# Calculated volume per atom and density for crystals that contain tin

This table holds the volume per atom and density of 12 crystals that contain tin. The numbers come from r2SCAN calculations run in VASP 6.6.1. The column with mean atomic mass is not a result of the calculations. It follows directly from the formula.

```
crystal     structure  mean atomic mass (u)  volume per atom (Å³)  density (g/cm³)
GeSnO4         I4_1/a                  42.6                10.391              6.8
Sr2TiSnO6        Pmm2                  43.8                12.773              5.7
CdMoSnO6         P312                  47.0                12.810              6.1
Cu2AuSn3           Cm                 113.4                20.141              9.3
Si9Sn              Cm                  37.1                21.429              2.9
Zn2GeSnAs4       Ama2                  77.7                24.052              5.4
Si2GeSn          P3m1                  61.9                24.068              4.3
BaGa3Sn2        P-3m1                  97.3                26.192              6.2
SiSn             Pmm2                  73.4                26.869              4.5
MgSnAs2          P3m1                  73.2                27.729              4.4
Cu2SnTe3           Cc                 104.8                28.723              6.1
CdSn3Te4       P4/mmm                 122.4                31.175              6.5
```

The volume per atom is largest for CdSn3Te4 (31.175 Å³) and smallest for GeSnO4 (10.391 Å³). Crystals with a larger volume per atom tend to have a higher mean atomic mass as well. The trend is not strict. For MgSnAs2 the volume per atom is 27.729 Å³, for Cu2AuSn3 it is 20.141 Å³. So MgSnAs2 has the larger volume per atom. But the mean atomic mass of MgSnAs2 (73.2 u) is lower than that of Cu2AuSn3 (113.4 u). Split the table into two groups. The 3 crystals that contain oxygen have a mean volume per atom of 11.991 Å³. The rest have a mean of 25.598 Å³.